Calculated formation energy, density and mean nearest-neighbour distance of crystals of three elements

Below, 9 crystals of three elements are listed together with their formation energy, density and mean nearest-neighbour distance, which were obtained from PBE calculations in GPAW.

| crystal | formation energy (eV/atom) | density (g/cm³) | mean nearest-neighbour distance (Å) |
|---|---|---|---|
| HfTiN (Cmmm) | -1.2453 | 9.493 | 2.143 |
| Zr3HfO8 (Pmmm) | -3.3849 | 7.261 | 2.207 |
| BaPdO2 (P4/mmm) | -1.5074 | 6.945 | 2.263 |
| V6GeSn (Pm-3) | -0.1900 | 7.135 | 2.420 |
| In2Ni3Cu3 (R-3m) | -0.0097 | 9.041 | 2.598 |
| Na2WSe4 (P-62m) | -0.5353 | 5.412 | 2.666 |
| GaTlSe2 (I222) | -0.3487 | 6.540 | 2.717 |
| NaSbSe2 (Fd-3m) | -0.6340 | 4.786 | 2.943 |
| Mg10GeBi (C2) | -0.0275 | 3.171 | 3.088 |

Where the density is higher, the mean nearest-neighbour distance is mostly smaller. This tendency is not followed by In2Ni3Cu3 and BaPdO2. Although In2Ni3Cu3 has the higher density (9.041 g/cm³, compared with 6.945 g/cm³ for BaPdO2), its mean nearest-neighbour distance of 2.598 Å is larger than the 2.263 Å of BaPdO2. Of all entries, HfTiN has the highest density, at 9.493 g/cm³, while Mg10GeBi has the lowest, at 3.171 g/cm³.